### Computed density, formation energy and mean nearest-neighbour distance across crystals of space group Fm-3m

Below are 14 crystals of space group Fm-3m with their density, formation energy and mean nearest-neighbour distance. All values were calculated with PET-OMat-S using UPET.

```
crystal     density (g/cm³)  formation energy (eV/atom)  mean nearest-neighbour distance (Å)
Cu3Bi                  10.2                       0.293                               2.7676
CoW3                   16.9                       0.231                               2.6899
Ti3Ta                   7.8                       0.091                               2.8236
Au3Sn                  14.9                      −0.035                               2.9513
Cu7Pd                   9.3                      −0.047                               2.5936
Mn8N                    7.9                      −0.161                               2.0479
FeCo8Se8                7.0                      −0.214                               2.2894
Cs2NaAlH6               3.3                      −0.250                               2.1312
Ag2PtCl6                4.8                      −0.503                               2.5530
Li3Bi                   5.0                      −0.529                               2.9115
La6In2CN                6.4                      −0.642                               2.8084
Sr2FeMoSe6              5.4                      −0.700                               2.6810
ScTaPb2S6               5.9                      −0.794                               2.6286
Sr2CuWS6                4.7                      −0.818                               2.5793
```

Where the formation energy is higher, the density is mostly higher too. Compare Cs2NaAlH6 with ScTaPb2S6: the formation energy is −0.250 eV/atom against −0.794 eV/atom, so higher for Cs2NaAlH6, while the density of Cs2NaAlH6 is lower, 3.3 g/cm³ against 5.9 g/cm³. The formation energy of Cu3Bi is the highest in the table, at 0.293 eV/atom, and that of Sr2CuWS6 the lowest, at −0.818 eV/atom.